Effective electron mass and band gap for crystals that contain oxygen

For 6 crystals that contain oxygen, the table shows effective electron mass and band gap. These are results of TPSS calculations run in VASP 6.6.1. Crystal structures were relaxed with PBE before these calculations. The mean atomic mass comes from the formula, not from the calculations.

```
crystal     structure  electron mass (mₑ)  band gap (eV)  mean atomic mass (u)
ZrHf2Pb3O9         Pm                0.33           2.64                    81
BaTeO4         I4_1/a                0.52           2.84                    55
LaYGa2O6       P4/mmm                0.53           3.05                    46
Ta3SbO10           Pm                0.96           1.69                    59
ZrHf2MoO8        Amm2                1.15           0.99                    56
MgCdW2O8           P2                2.39           3.07                    53
```

On the whole, the mean atomic mass is lower where the band gap is larger. One exception: ZrHf2Pb3O9 has a larger band gap than ZrHf2MoO8, 2.64 eV against 0.99 eV, but a higher mean atomic mass, 81 u against 56 u. MgCdW2O8 has the largest band gap in the table, at 3.07 eV, and ZrHf2MoO8 the smallest, at 0.99 eV.